In this exercise we work with 10 crystals of space group I-4m2, whose volume per atom, density and band gap were computed at the PBE level in VASP 6.6.1. Only the mean atomic mass was obtained without calculation, simply from the formula.

```
crystal   mean atomic mass (u)  volume per atom (Å³)  density (g/cm³)  band gap (eV)
Al2BN3                    17.8                  8.98             3.29            3.0
SnTe                     123.2                 46.79             4.37            0.0
SiC                       20.0                 10.34             3.22            1.1
Zr3S2                     67.6                 21.79             5.15            0.0
Mo3H                      72.2                 12.62             9.50            0.0
Ga2InP3                   57.9                 22.63             4.25            1.0
Ga2InN3                   49.4                 13.09             6.26            0.5
Ga2InAs3                  79.8                 25.64             5.17            0.0
Bi2Te2O                  137.8                 39.78             5.75            0.0
Mg2CdS3                   42.9                 24.02             2.96            2.4
```

The density ranges from 2.96 g/cm³ for Mg2CdS3 up to 9.50 g/cm³ for Mo3H. If the rows are compared pairwise, the one with the larger band gap usually has the lower density. Ga2InN3 runs against this trend. Its band gap is larger than that of SnTe (0.5 eV against 0.0 eV), yet its density is higher (6.26 g/cm³ against 4.37 g/cm³). Along Ga2InN3 6.26 g/cm³, Ga2InP3 4.25 g/cm³, Ga2InAs3 5.17 g/cm³, where one element moves down its group, the density does not change steadily in one direction.

With PBE, calculated band gaps usually come out smaller than the measured values.